### Calculated effective electron mass and volume per atom for crystals that contain mercury

SIESTA calculations with PBE gave the effective electron mass and volume per atom of the 9 crystals that contain mercury set out in the table.

| crystal | structure | electron mass (mₑ) | volume per atom (Å³) |
|---|---|---|---|
| MgCdHg2Te4 | Pm | 0.03 | 36.286 |
| MgCdHg2Te4 | Pc | 0.03 | 36.292 |
| MgHgTe2 | P3m1 | 0.05 | 35.955 |
| Mg3CdHg2Te6 | Pm | 0.08 | 35.101 |
| HgPb3Te4 | R3m | 0.14 | 45.488 |
| MgHgS2 | P-4m2 | 0.15 | 24.646 |
| HgPbS2 | P-4m2 | 0.28 | 31.177 |
| Ba2HgO3 | C2/c | 0.44 | 20.105 |
| CdHgW2O8 | P2 | 1.27 | 13.379 |

- Taken across the table, the crystals with the larger effective electron mass mostly show the smaller volume per atom.
- Compare HgPb3Te4 and MgCdHg2Te4 (Pm). Although HgPb3Te4 has the larger effective electron mass (0.14 mₑ, with 0.03 mₑ for MgCdHg2Te4 (Pm)), its volume per atom is larger, at 45.488 Å³ against 36.286 Å³.
- The largest volume per atom in the table belongs to HgPb3Te4 (45.488 Å³), and the smallest to CdHgW2O8 (13.379 Å³).